## Notes on elastic constant C44 and elastic constant C12 of crystals that contain cobalt

I used MACE with MACE-MPA-0 to calculate the elastic constant C44 and elastic constant C12 of the 11 crystals that contain cobalt in this table.

```
crystal       structure  C44 (GPa)  C12 (GPa)
Co5Ni2Si2Ge2       P3m1       52.1        188
CoNi6Pt          P4/mmm      130.7        180
FeCoPd2           I-4m2       97.3        175
Co2NiCu          P4/mmm      123.5        166
CoCu               R-3m       61.9        149
ZrCo2Sn         Heusler       94.7        131
CoRuSn2          P6/mmm       58.0        127
CoNiRuSi6          I4mm       70.7        118
ErCoAgB2          I-4m2        3.9        116
CoAg2Sn         Heusler       44.8        103
CdCo2O3           I-4m2       24.5         73
```

On the whole, the elastic constant C12 is higher where the elastic constant C44 is higher. One pair that does not fit is ZrCo2Sn (elastic constant C44 94.7 GPa, elastic constant C12 131 GPa) and Co5Ni2Si2Ge2 (elastic constant C44 52.1 GPa, elastic constant C12 188 GPa). The elastic constant C44 of ZrCo2Sn is higher, and still its elastic constant C12 is lower. Averaged over the 4 crystals that contain nickel, the elastic constant C12 is 163 GPa. For the rest it is 125 GPa.